Using GPAW, the maximum atomic spin moment and lattice parameter b were calculated at the PBE level for 8 crystals of space group Fmm2 that contain boron, and the values are summarised in the following table.

```
crystal	max. spin moment of an atom (μB)	b (Å)
CoNi2PtB2	0.9	7.2380
Fe2CoNiB2	1.9	7.0383
MnCoNi2B2	2.1	7.2557
Fe2NiRuB2	2.1	7.2157
FeCoNi2B2	2.1	7.1926
Fe2NiPdB2	2.1	7.3001
Fe2NiPtB2	2.1	7.2652
MnFe2NiB2	2.2	7.1663
```

The data show no consistent trend linking the lattice parameter b to the maximum atomic spin moment. The largest lattice parameter b in the table is that of Fe2NiPdB2 (7.3001 Å), and the smallest is that of Fe2CoNiB2 (7.0383 Å).